# Calculated band gaps for crystals that contain niobium

The table lists band gaps for 10 crystals that contain niobium, calculated with G0W0@LDA in ABINIT 10.8.3. All structures had been relaxed with r2SCAN before these calculations. Unlike the other columns, the mean atomic mass comes from the formula alone.

| crystal | mean atomic mass (u) | band gap (eV) |
|---|---|---|
| ScNbO4 (P-4m2) | 33.6 | 3.1 |
| ScNbO4 (Cmmm) | 33.6 | 3.6 |
| KNbSe3 (R3m) | 73.8 | 0.8 |
| NaNbO3 (R3m) | 32.8 | 4.0 |
| NbFeSb (half-Heusler) | 90.2 | 0.3 |
| NaNbO3 (cubic perovskite) | 32.8 | 2.8 |
| YNbO4 (P-4m2) | 41.0 | 2.9 |
| YNbO4 (Cmmm) | 41.0 | 3.7 |
| KNbO3 (R3m) | 36.0 | 3.8 |
| KNbS3 (R3m) | 45.6 | 1.6 |

- Crystals with a larger band gap mostly have a lower mean atomic mass.
- The trend does not hold for YNbO4 (Cmmm) and NaNbO3 (cubic perovskite). With 3.7 eV against 2.8 eV, the band gap of YNbO4 (Cmmm) is larger, while its mean atomic mass, 41.0 u against 32.8 u, is higher.
- The largest band gap is found for NaNbO3 (R3m) and the smallest band gap for NbFeSb, at 4.0 eV and 0.3 eV.